A table of minimum direct gap and volume per atom for crystals of space group Amm2

Using GPAW 26.7.0 with PBEsol, I calculated the minimum direct gap and volume per atom of 9 crystals of space group Amm2, and these are the values. Unlike the other columns, the mean atomic mass follows directly from the formula.

```json
[
  {"crystal": "NaLiCl2", "mean atomic mass (u)": 25.2, "minimum direct gap (eV)": 4.967, "volume per atom (Å³)": 20.34},
  {"crystal": "GeSiO3", "mean atomic mass (u)": 29.7, "minimum direct gap (eV)": 2.742, "volume per atom (Å³)": 11.53},
  {"crystal": "CaZn3O4", "mean atomic mass (u)": 37.5, "minimum direct gap (eV)": 1.192, "volume per atom (Å³)": 13.56},
  {"crystal": "WMoO6", "mean atomic mass (u)": 47.0, "minimum direct gap (eV)": 1.460, "volume per atom (Å³)": 13.97},
  {"crystal": "GeSnO3", "mean atomic mass (u)": 47.9, "minimum direct gap (eV)": 2.642, "volume per atom (Å³)": 13.24},
  {"crystal": "SiSn", "mean atomic mass (u)": 73.4, "minimum direct gap (eV)": 0.270, "volume per atom (Å³)": 26.78},
  {"crystal": "TaPb2AsO6", "mean atomic mass (u)": 76.6, "minimum direct gap (eV)": 1.397, "volume per atom (Å³)": 14.58},
  {"crystal": "Cd4TeSeS2", "mean atomic mass (u)": 90.0, "minimum direct gap (eV)": 0.283, "volume per atom (Å³)": 27.60},
  {"crystal": "Al2GaInSb4", "mean atomic mass (u)": 90.7, "minimum direct gap (eV)": 0.181, "volume per atom (Å³)": 30.18}
]
```

The minimum direct gap ranges from 0.181 eV for Al2GaInSb4 to 4.967 eV for NaLiCl2. Most crystals with a larger minimum direct gap have a lower mean atomic mass. GeSnO3 and CaZn3O4 go against this. GeSnO3 has the larger minimum direct gap of the two (2.642 eV against 1.192 eV), but its mean atomic mass of 47.9 u is higher than the 37.5 u of CaZn3O4.